Computed change in volume per atom, distance to the site's neighbours and substitution energy across gold-doped crystals

Below you'll find change in volume per atom, distance to the site's neighbours and substitution energy of 19 gold-doped crystals, as calculated with PBE in VASP 6.6.1.

```
crystal     crystal structure                                                                 defect  change in volume (%)  mean distance to neighbours (Å)  substitution energy (eV)
HgCdTe2                   R3m                                             Au-doped, cell of 28 atoms                 -1.37                            2.747                      0.62
Ca4Ag2PbBi               R-3m                                             Au-doped, cell of 32 atoms                 -0.23                            3.517                     -0.84
Na2Pt                    Cmcm  Au-doped, +1.5% biaxial strain in the (10-10) plane, cell of 24 atoms                  0.48                            3.205                     -0.93
SrZn2Sb2                P-3m1                                             Au-doped, cell of 30 atoms                  0.48                            2.883                      0.14
PdPt                     R-3m                                             Au-doped, cell of 32 atoms                  0.48                            2.817                      0.23
TaRu3              Cu3Au type                                             Au-doped, cell of 32 atoms                  0.57                            2.800                     -0.01
Pd                        fcc                                             Au-doped, cell of 27 atoms                  0.64                            2.803                     -0.17
NiPdSi2                P2_1/m                                             Au-doped, cell of 32 atoms                  0.92                            2.687                      1.33
PdPt3Si4                   Pm                                             Au-doped, cell of 32 atoms                  0.92                            2.744                      1.61
AlCu6Ir                P4/mmm                                             Au-doped, cell of 32 atoms                  0.95                            2.661                     -0.32
TiNiSn                  I-4m2   Au-doped, +0.75% biaxial strain in the (001) plane, cell of 24 atoms                  1.50                            2.706                      0.80
Cu3Pt              Cu3Au type                                             Au-doped, cell of 32 atoms                  1.56                            2.704                      0.28
Ni2Pd                  I4/mmm                                             Au-doped, cell of 27 atoms                  2.17                            2.668                      0.23
HfNi2             cubic Laves                                             Au-doped, cell of 24 atoms                  2.40                            2.552                      0.52
FeCo2Ge               Heusler                                             Au-doped, cell of 32 atoms                  2.52                            2.603                      1.97
ScNiSb           half-Heusler                                             Au-doped, cell of 24 atoms                  2.61                            2.779                      0.83
MgF2                   rutile    Au-doped, +1.5% biaxial strain in the (001) plane, cell of 24 atoms                  3.76                            2.267                      9.07
CoNiSi4                  R-3m                                             Au-doped, cell of 24 atoms                  4.39                            2.518                      2.18
CoNi3Si8                 Cmmm                                             Au-doped, cell of 24 atoms                  4.57                            2.526                      2.40
```

The highest substitution energy in the table belongs to Au-doped MgF2 at 9.07 eV, and the lowest to Au-doped Na2Pt at -0.93 eV. Crystals with a higher substitution energy mostly have a smaller distance to the site's neighbours, though not in every case. Not every crystal follows the trend. For Au-doped ScNiSb the substitution energy is 0.83 eV, higher than the -0.32 eV of Au-doped AlCu6Ir, and still its distance to the site's neighbours (2.779 Å) is larger than that of Au-doped AlCu6Ir (2.661 Å). The same thing happens with Au-doped PdPt3Si4 and Au-doped HfNi2. Although Au-doped PdPt3Si4 has a higher substitution energy (1.61 eV vs. 0.52 eV), its distance to the site's neighbours is larger, with 2.744 Å for Au-doped PdPt3Si4 against 2.552 Å for Au-doped HfNi2.

Energies refer to neutral defects, with atoms exchanged with the pure elements.